# Calculated maximum gap near the Fermi level and change in volume per atom for point defects in crystals that contain strontium

The 11 point defects in crystals that contain strontium in the table come with their maximum gap near the Fermi level and change in volume per atom. These are PBE results from Quantum ESPRESSO.

| crystal | crystal structure | defect | max. gap near the Fermi level (eV) | change in volume (%) |
|---|---|---|---|---|
| SrTiO3 | cubic perovskite | 12.5% Bi | 0.5 | 4.52 |
| Sr4Se3S | R-3m | Bi-doped, cell of 32 atoms | 1.3 | 2.75 |
| SrClF | P4/nmm | K-doped, cell of 24 atoms | 6.0 | 2.66 |
| BaSrZr2O6 | I-42m | 16.7% N | 2.1 | 1.88 |
| SrZrO3 | Pnma | 8.33% F | 3.9 | 1.32 |
| SrCaTi2O6 | I-42m | Ba-doped, cell of 40 atoms | 2.1 | 1.09 |
| Sr3Ti2O7 | I4/mmm | 7.14% N | 1.0 | 0.73 |
| Sr2TiSnO6 | I4/m | Ag-doped, cell of 40 atoms | 2.8 | −0.34 |
| SrTe | rock salt | I-doped, cell of 32 atoms | 1.8 | −0.35 |
| SrS | rock salt | N-doped, cell of 32 atoms | 2.0 | −1.80 |
| Ba2SrO3 | P-3m1 | 12.5% La | 2.2 | −2.09 |

The change in volume per atom ranges from −2.09 % for Ba2SrO3 with 12.5% La to 4.52 % for SrTiO3 with 12.5% Bi. The change in volume per atom does not follow the maximum gap near the Fermi level in any obvious way.